## Crystals of space group I4/mmm and their calculated maximum zone-centre phonon frequency without LO shift, minimum optical phonon frequency, formation energy and volume per atom

What follows is a table of 12 crystals of space group I4/mmm together with their maximum zone-centre phonon frequency without LO shift, minimum optical phonon frequency, formation energy and volume per atom, each value calculated with MACE-MPA-0 in MACE.

<table>
<tr><th>crystal</th><th>max. phonon at Γ, no LO shift (cm⁻¹)</th><th>min. optical phonon at Γ (cm⁻¹)</th><th>formation energy (eV/atom)</th><th>volume per atom (Å³)</th></tr>
<tr><td>MoSn2</td><td>136</td><td>82</td><td>0.230</td><td>19.559</td></tr>
<tr><td>TaCo2W2</td><td>173</td><td>79</td><td>0.090</td><td>14.240</td></tr>
<tr><td>Nb3Pd4</td><td>182</td><td>69</td><td>−0.309</td><td>16.645</td></tr>
<tr><td>MnCo5Pd2</td><td>227</td><td>−30</td><td>0.064</td><td>12.455</td></tr>
<tr><td>Sc2Ga4FeGe2</td><td>274</td><td>71</td><td>−0.448</td><td>17.483</td></tr>
<tr><td>Ge4SnS5</td><td>276</td><td>−106</td><td>−0.236</td><td>21.636</td></tr>
<tr><td>K3Ca2Cl7</td><td>285</td><td>−30</td><td>−2.279</td><td>32.407</td></tr>
<tr><td>Al3Cu4</td><td>331</td><td>100</td><td>−0.146</td><td>13.248</td></tr>
<tr><td>Zr2HfN3</td><td>453</td><td>107</td><td>−1.770</td><td>12.056</td></tr>
<tr><td>W2MoN3</td><td>510</td><td>−27</td><td>−0.144</td><td>10.427</td></tr>
<tr><td>Lu2CuO4</td><td>631</td><td>42</td><td>−2.874</td><td>11.895</td></tr>
<tr><td>Li2Ta2PbO7</td><td>758</td><td>−66</td><td>−2.594</td><td>12.453</td></tr>
</table>

Among all entries, MoSn2 shows the highest formation energy and Lu2CuO4 the lowest formation energy, with values of 0.230 eV/atom and −2.874 eV/atom respectively. In general, a higher formation energy goes along with a lower maximum zone-centre phonon frequency without LO shift in these crystals, with some exceptions. The tendency does not hold for W2MoN3 and Sc2Ga4FeGe2. Here the crystal with the higher formation energy is W2MoN3 (−0.144 eV/atom against −0.448 eV/atom), but the maximum zone-centre phonon frequency without LO shift of W2MoN3 (510 cm⁻¹) is higher than that of Sc2Ga4FeGe2 (274 cm⁻¹). Another case that does not follow the tendency involves Al3Cu4 and Nb3Pd4. The formation energy of Al3Cu4 is higher (−0.146 eV/atom against −0.309 eV/atom), but its maximum zone-centre phonon frequency without LO shift of 331 cm⁻¹ is higher than that of Nb3Pd4, which is 182 cm⁻¹.

The workflow reports imaginary phonon frequencies as negative numbers, so any negative entry in the table indicates that the structure is unstable in this form.